Calculations with SevenNet-0 in SevenNet 0.13.0 gave the minimum optical phonon frequency and elastic constant C44 of 19 crystals of four elements, which the table reports.

```
crystal,min. optical phonon at Γ (cm⁻¹),C44 (GPa)
Al3NiPtRh (P3m1),54,2.0
NiCu2PbS4 (I-4),52,13.3
ZnAgSbO4 (I-4),51,17.9
Al3Ga2BiAs4 (R3m),33,20.8
KLiNb2Se4 (P-3m1),33,22.2
TiNbRuMo (F-43m),84,26.2
ZnSnBi2O6 (R3),80,27.5
CaYPS (P4/mmm),112,32.8
Al5GaAs2N4 (P31m),107,37.0
LaNi2SiGe (I4mm),75,39.0
ZrMnAlCo (F-43m),129,50.9
KLaRu2O6 (P4/mmm),68,51.5
Ca2TiRuO6 (Fm-3m),-209,58.6
YGa2InN4 (P-42m),121,58.7
Ca2VNiO6 (P4/mmm),-207,59.3
Sr2RuSnO6 (P4/mmm),48,61.6
HfTaSiC (R3m),117,88.3
La3Al2FeO9 (P4/mmm),49,100.5
Ti2TaSiC2 (P-6m2),53,105.6
```

The minimum optical phonon frequency and the elastic constant C44 appear unrelated in these data. For Al3NiPtRh and Ti2TaSiC2, the minimum optical phonon frequency nearly coincides (54 cm⁻¹, 53 cm⁻¹), while the elastic constant C44 separates them (2.0 GPa, 105.6 GPa). In the table, the elastic constant C44 of Ti2TaSiC2 (105.6 GPa) is the highest, and that of Al3NiPtRh (2.0 GPa) the lowest. The table lists phonon frequencies, with imaginary frequencies entered as negative numbers. Any negative entry means the structure is not stable in this arrangement.